Here we look at 8 crystals of space group P-43m that contain chlorine. For each one the table gives effective electron mass, band gap and volume per atom, calculated with PBEsol using VASP 6.6.1.

```
crystal   electron mass (mₑ)  band gap (eV)  volume per atom (Å³)
Ca4Cl5F3                0.61          5.102                 20.55
Na3LiCl4                0.48          4.943                 26.82
Sr4Cl7F                 0.42          4.902                 26.26
Cu4ICl3                 0.19          0.605                 20.35
Cu3AgCl4                0.19          0.420                 20.10
Cu4BrCl3                0.18          0.534                 19.33
Cu4I3Cl                 0.16          0.898                 24.27
Cu4NCl                  0.15          0.872                 15.79
```

Na3LiCl4 has the largest volume per atom in the table, 26.82 Å³. At the other end, Cu4NCl has the smallest volume per atom, 15.79 Å³. The volume per atom and the band gap tend to move together. A crystal with a larger volume per atom usually has a larger band gap as well. Not every pair fits. Compare Sr4Cl7F (volume per atom 26.26 Å³, band gap 4.902 eV) with Ca4Cl5F3 (volume per atom 20.55 Å³, band gap 5.102 eV). The volume per atom is larger for Sr4Cl7F, and yet the band gap is smaller. A useful pair is Ca4Cl5F3 and Cu4ICl3. Their volume per atom is almost equal (20.55 Å³ and 20.35 Å³), but the band gap is 5.102 eV for Ca4Cl5F3 and 0.605 eV for Cu4ICl3.